Here we have calculated the band gaps for 11 crystals of space group P1, using PBE+D3(BJ) as the method and VASP as the program, and collected the results in a table. The values of mean atomic mass are not outcomes of the calculations but follow from the formula of each crystal.

| crystal | mean atomic mass (u) | band gap (eV) |
|---|---|---|
| Mg12Cu | 27.32 | 0.00 |
| Al32Cu | 28.09 | 0.00 |
| Sc12H | 41.58 | 0.00 |
| Zr12C | 85.13 | 0.00 |
| As3P13 | 39.21 | 0.06 |
| MoSe2 | 84.63 | 0.76 |
| H22CO11 | 6.18 | 2.78 |
| H8SO6 | 9.07 | 3.01 |
| H18SO8 | 6.60 | 3.58 |
| H5C2Cl | 8.06 | 4.61 |
| H23C2NO10 | 6.14 | 4.70 |

As a rule of thumb for this table, a higher mean atomic mass mostly comes with a smaller band gap, even if not every pair of crystals follows it. We should not expect the rule to hold for every pair. For MoSe2 and Mg12Cu, the mean atomic mass values are 84.63 u and 27.32 u, so MoSe2 has the higher one, but the band gap values are 0.76 eV and 0.00 eV, and the band gap of MoSe2 is larger.

The tendency also fails for H5C2Cl compared with H22CO11. Here H5C2Cl is the crystal with the higher mean atomic mass (8.06 u versus 6.18 u), and still its band gap is larger, since it comes to 4.61 eV, whereas H22CO11 has 2.78 eV. If we separate the crystals that contain hydrogen from the others, we find a mean band gap of 3.11 eV for these 6 and 0.16 eV for the remaining ones.